For 11 crystals that contain indium we calculated the Poisson's ratio and Fermi velocity with PBE in VASP 6.6.1, and the results are gathered in the table below. The mean atomic mass is included for reference and is fixed by the formula, not by any calculation.

```
crystal     structure  Poisson's ratio  mean Fermi velocity (×10⁵ m/s)  mean atomic mass (u)
AlInCu   half-Heusler           0.3012                           11.76                  68.4
LiIn2Rh       Heusler           0.3180                            8.79                  84.9
InFe3      Cu3Au type           0.3307                            2.95                  70.6
InFe2Co        P4/mmm           0.3308                            2.30                  71.4
LiIn2Ir       Heusler           0.3324                            8.71                 107.2
LiInTeO          Pmm2           0.3370                            4.47                  66.3
Na2InTl         F-43m           0.3456                            6.99                  91.3
InCdAg2          Pmm2           0.3582                           11.41                 110.7
In2Pt    antifluorite           0.3618                           10.89                 141.6
AlInAu   half-Heusler           0.3642                           11.70                 112.9
AlInHg   half-Heusler           0.4538                           10.94                 114.1
```

The highest Poisson's ratio in the table belongs to AlInHg (0.4538), and the lowest to AlInCu (0.3012). Crystals with a higher mean atomic mass mostly have a higher Poisson's ratio as well, although the trend is not strict. The tendency does not hold for LiIn2Rh and LiInTeO. Although the mean atomic mass of LiIn2Rh is higher (84.9 u against 66.3 u), its Poisson's ratio is lower than that of LiInTeO (0.3180 against 0.3370).